For 9 crystals that contain lead, the table reports densities of states near the Fermi level as obtained from calculations with LAK. These calculations were carried out in VASP. The atomic positions and cell shapes had been optimised with PBE in advance. The column of mean atomic masses is derived from the formulas, not from the calculations.

\begin{tabular}{lrr}
\hline
crystal & DOS within 0.2 eV of the Fermi level (states/eV per atom) & mean atomic mass (u) \\
\hline
Si5Ge2Pb (R3m) & 0.060 & 61.61 \\
TiPbN2 (R-3m) & 0.115 & 70.77 \\
NbPb2BiO6 (P4/mmm) & 0.176 & 81.23 \\
BaNi2SiPb (I4mm) & 0.603 & 98.00 \\
VPbSbN (P3m1) & 0.378 & 98.48 \\
GePb3C2 (P3m1) & 0.225 & 119.71 \\
Zn2PbBi (Pm) & 0.370 & 136.73 \\
AgAuPb6 (R-3m) & 0.415 & 193.50 \\
TlPb3 (Fm-3m) & 0.577 & 206.49 \\
\hline
\end{tabular}

The density of states near the Fermi level ranges from 0.060 states/eV per atom for Si5Ge2Pb to 0.603 states/eV per atom for BaNi2SiPb. Crystals with a higher density of states near the Fermi level tend to have a higher mean atomic mass. A counterexample is found in BaNi2SiPb and Zn2PbBi. With 0.603 states/eV per atom against 0.370 states/eV per atom, BaNi2SiPb has the higher density of states near the Fermi level. With 98.00 u against 136.73 u, its mean atomic mass is still lower than that of Zn2PbBi.